### Summary: change in volume per atom and distance to the site's neighbours of point defects in crystals that contain zirconium

I calculated the change in volume per atom and distance to the site's neighbours of 11 point defects in crystals that contain zirconium with PBEsol, using Quantum ESPRESSO 7.5, and the values are collected below.

```
crystal,crystal structure,defect,change in volume (%),mean distance to neighbours (Å)
Zr3HfO8,P-4m2,8.33% Y,0.926,2.242
ZrN,NiAs type,25% Hf,-0.815,2.256
ZrNiSn,half-Heusler,25% Cu,1.092,2.662
Zr3Hf,P6_3/mmc,5.56% Na,0.223,3.191
Li2ZrMoO6,R3,"W-doped, cell of 40 atoms",0.066,1.931
ZrHfSeC,R3m,"25% P, −2.4% biaxial strain in the (0001) plane",-1.349,2.700
Zr2HfN3,P-6m2,16.7% W,-0.968,2.207
Ba3Zr2O7,I4/mmm,7.14% Cl,3.649,2.522
Zr4Co7Si6,Im-3m,"Pt-doped, cell of 34 atoms",1.181,2.558
ScZr2CN2,P3m1,25% Nb,-2.523,2.234
Rb2Zr3OF12,R-3m,"Tl-doped, cell of 36 atoms",-0.194,2.837
```

In this table I see no clear relation between the change in volume per atom and the distance to the site's neighbours. Zr3Hf with 5.56% Na has the largest distance to the site's neighbours in the table (3.191 Å), and W-doped Li2ZrMoO6 has the smallest distance to the site's neighbours (1.931 Å).